Computed density of states near the Fermi level, volume per atom, density and formation energy for crystals that contain lead

Here are the density of states near the Fermi level, volume per atom, density and formation energy I calculated for 7 crystals that contain lead, using PBE as implemented in SIESTA 5.4.2.

```json
[
  {"crystal": "CuHgPb2O4", "structure": "P4/mmm", "DOS within 0.2 eV of the Fermi level (states/eV per atom)": 0.115, "volume per atom (Å³)": 17.292, "density (g/cm³)": 8.91, "formation energy (eV/atom)": -0.752},
  {"crystal": "Si2SnPbC2", "structure": "Imm2", "DOS within 0.2 eV of the Fermi level (states/eV per atom)": 0.270, "volume per atom (Å³)": 17.850, "density (g/cm³)": 6.30, "formation energy (eV/atom)": 0.338},
  {"crystal": "LiCuPb", "structure": "P6_3/mmc", "DOS within 0.2 eV of the Fermi level (states/eV per atom)": 0.282, "volume per atom (Å³)": 19.115, "density (g/cm³)": 8.04, "formation energy (eV/atom)": -0.034},
  {"crystal": "Au2PbP2", "structure": "Cmcm", "DOS within 0.2 eV of the Fermi level (states/eV per atom)": 0.334, "volume per atom (Å³)": 21.624, "density (g/cm³)": 10.18, "formation energy (eV/atom)": -0.081},
  {"crystal": "Si3Ge4Pb", "structure": "P3m1", "DOS within 0.2 eV of the Fermi level (states/eV per atom)": 0.146, "volume per atom (Å³)": 24.927, "density (g/cm³)": 4.85, "formation energy (eV/atom)": 0.159},
  {"crystal": "AgAuPb6", "structure": "R-3m", "DOS within 0.2 eV of the Fermi level (states/eV per atom)": 0.443, "volume per atom (Å³)": 29.084, "density (g/cm³)": 11.05, "formation energy (eV/atom)": 0.097},
  {"crystal": "BaZrGa2Pb2", "structure": "Amm2", "DOS within 0.2 eV of the Fermi level (states/eV per atom)": 0.538, "volume per atom (Å³)": 29.300, "density (g/cm³)": 7.39, "formation energy (eV/atom)": -0.272}
]
```

Of all the crystals in the table, BaZrGa2Pb2 has the largest volume per atom, at 29.300 Å³, while CuHgPb2O4 has the smallest, at 17.292 Å³. The density of states near the Fermi level follows the volume per atom fairly well, in the sense that crystals whose volume per atom is larger mostly have a higher density of states near the Fermi level too. Not every pair fits, though. Si3Ge4Pb has a volume per atom of 24.927 Å³ and LiCuPb one of 19.115 Å³, so Si3Ge4Pb is the one with the larger volume per atom, and still its density of states near the Fermi level of 0.146 states/eV per atom is lower than the 0.282 states/eV per atom of LiCuPb.